**Calculated volume per atom, band gap on the k-point mesh and formation energy of crystals of space group Fmm2 that contain oxygen**

For 9 crystals of space group Fmm2 that contain oxygen, the volume per atom, band gap on the k-point mesh and formation energy listed here were obtained from calculations with PBE+U, carried out in VASP 6.6.1. A gap below 0.1 eV counts as zero.

| crystal | volume per atom (Å³) | gap on the k-point mesh (eV) | formation energy (eV/atom) |
|---|---|---|---|
| Ba2Sr2V3O10 | 13.39 | 0.4 | -2.927 |
| Sr4Cr2InO9 | 13.89 | 0.0 | -2.658 |
| K3VO3F2 | 18.27 | 3.7 | -2.627 |
| Sr4Mn2TlO9 | 14.04 | 0.0 | -2.480 |
| Ca4Fe6O13 | 16.73 | 3.1 | -2.234 |
| Sr4Fe6O13 | 18.42 | 3.0 | -2.209 |
| Mg4Fe6O13 | 14.08 | 2.9 | -2.058 |
| KBa2Co3O6 | 15.77 | 0.6 | -1.868 |
| Mg4Co6O13 | 13.50 | 1.1 | -1.776 |

Crystals with a larger volume per atom tend, on the whole, to have a larger band gap on the k-point mesh as well. An exception is found in Sr4Mn2TlO9 and Mg4Co6O13. The volume per atom of Sr4Mn2TlO9 is larger (14.04 Å³ against 13.50 Å³), but its band gap on the k-point mesh, at 0.0 eV, is smaller than that of Mg4Co6O13, at 1.1 eV.

Down one group of the periodic table, with all other elements unchanged, the band gap on the k-point mesh does not change in a single direction: Mg4Fe6O13 2.9 eV, Ca4Fe6O13 3.1 eV, Sr4Fe6O13 3.0 eV. The band gap on the k-point mesh of Sr4Mn2TlO9 is 0.0 eV, that of Mg4Fe6O13 is 2.9 eV, even though the two crystals hardly differ in volume per atom (14.04 Å³ and 14.08 Å³). Of the crystals listed, 3 contain iron. Their mean band gap on the k-point mesh is 3.0 eV, compared with 1.0 eV for the others.